Using VASP 6.6.1 with PBE, I calculated the mean nearest-neighbour distance, band gap and formation energy of 18 crystals of space group R3c, and these are the values.

| crystal | mean nearest-neighbour distance (Å) | band gap (eV) | formation energy (eV/atom) |
|---|---|---|---|
| LiAgCl3 | 2.5695 | 0.000 | -0.93 |
| AlGaSe3 | 2.5535 | 0.000 | -0.58 |
| LiNbSe3 | 2.5041 | 0.383 | -0.76 |
| Zr3PC | 2.3678 | 0.000 | -0.83 |
| ZnSiS3 | 2.2895 | 0.359 | -0.38 |
| LaScO3 | 2.1489 | 4.197 | -3.52 |
| ScInO3 | 2.0949 | 2.693 | -2.52 |
| IrRuO3 | 2.0579 | 0.000 | -0.51 |
| MgHfO3 | 2.0437 | 5.181 | -3.22 |
| MnTlO3 | 2.0421 | 0.000 | -1.15 |
| CoSnO3 | 2.0410 | 0.000 | -1.20 |
| GaBiO3 | 2.0305 | 2.908 | -1.49 |
| NaNbO3 | 2.0030 | 2.838 | -2.55 |
| TiRuO3 | 1.9812 | 0.417 | -2.00 |
| CrFeO3 | 1.9488 | 0.545 | -1.63 |
| CdTiO3 | 1.9487 | 2.482 | -2.23 |
| LiNbO3 | 1.9244 | 3.513 | -2.62 |
| TiZnO3 | 1.9026 | 2.887 | -2.37 |

The mean band gap is 2.128 eV for the 13 crystals that contain oxygen and 0.148 eV for the remaining ones. The formation energy and the band gap tend to run against each other: a higher formation energy mostly comes with a smaller band gap.

This does not hold for LiNbSe3 and CoSnO3. With -0.76 eV/atom against -1.20 eV/atom, LiNbSe3 has the higher formation energy, yet its band gap is larger: 0.383 eV against 0.000 eV. I also see the tendency broken for ZnSiS3 against LiAgCl3. With -0.38 eV/atom, ZnSiS3 has a higher formation energy than LiAgCl3 (-0.93 eV/atom), while its band gap (0.359 eV) is larger than that of LiAgCl3 (0.000 eV).